A table of change in volume per atom and distance to the site's neighbours for point defects in crystals that contain gold

The table lists the change in volume per atom and distance to the site's neighbours of 10 point defects in crystals that contain gold, calculated with EAM in LAMMPS 22 Jul 2025.

| crystal | crystal structure | defect | change in volume (%) | mean distance to neighbours (Å) |
|---|---|---|---|---|
| MgAuPd6 | P4/mmm | Ag-doped, cell of 32 atoms | 0.3 | 2.79 |
| Au2Pb | Imma | Ag-doped, +2.4% biaxial strain in the (110) plane, cell of 36 atoms | 0.2 | 2.87 |
| AuPt7 | Fm-3m | 3.57% Pd | -0.1 | 2.79 |
| AuPd | R-3m | 25% Ag, +0.8% biaxial strain in the (0001) plane | -0.3 | 2.82 |
| CuAu3 | P4/mmm | Pd-doped, +1.5% biaxial strain in the (001) plane, cell of 32 atoms | -0.4 | 2.81 |
| Ag3Au | Cu3Au type | Pt-doped, cell of 32 atoms | -0.6 | 2.85 |
| Au3Pt4 | R-3m | 25% Pd | -0.9 | 2.80 |
| TiAu4 | I4/m | Cu-doped, cell of 30 atoms | -1.0 | 2.87 |
| AuPt | WC type | Cu-doped, cell of 36 atoms | -1.0 | 2.79 |
| Au | fcc | 3.7% Co | -1.3 | 2.83 |

Ag-doped MgAuPd6 has the largest change in volume per atom in the table, 0.3 %, and Au with 3.7% Co has the smallest, -1.3 %. No clear connection between the change in volume per atom and the distance to the site's neighbours can be seen in this table.